## Effective hole mass, band gap and volume per atom calculated for crystals of four elements

Calculated values of the effective hole mass, band gap and volume per atom for 11 crystals of four elements are summarized below. The calculations used r2SCAN as implemented in VASP 6.6.1.

| crystal | hole mass (mₑ) | band gap (eV) | volume per atom (Å³) |
|---|---|---|---|
| AlGa3Sb3P (R3m) | 0.13 | 0.3 | 26.63 |
| Al2GaIn3As6 (Pm) | 0.14 | 0.7 | 25.54 |
| CaMgNF (I-4m2) | 0.91 | 1.3 | 13.40 |
| AlGa4As3P2 (Cm) | 0.21 | 1.6 | 21.74 |
| ScAlGaN3 (P3m1) | 0.70 | 1.7 | 9.71 |
| Mg2GeSnP4 (I-4) | 0.34 | 1.9 | 23.45 |
| LiAgGeS3 (P2_1) | 1.68 | 2.1 | 21.23 |
| MgMnTeSe (Pmm2) | 0.88 | 2.2 | 28.89 |
| ZrHfGeO6 (P3m1) | 1.04 | 2.7 | 10.24 |
| Ti2SnPb3O9 (Cm) | 0.67 | 2.7 | 13.00 |
| KTeCN (Pbcm) | 1.80 | 3.2 | 25.86 |

The effective hole mass does not follow the volume per atom in any evident way here. Al2GaIn3As6 and KTeCN have nearly the same volume per atom, 25.54 Å³ and 25.86 Å³, but clearly different effective hole masses, 0.14 mₑ and 1.80 mₑ.

These results do not indicate whether the crystals can all be made. Some of them have so far existed only on paper.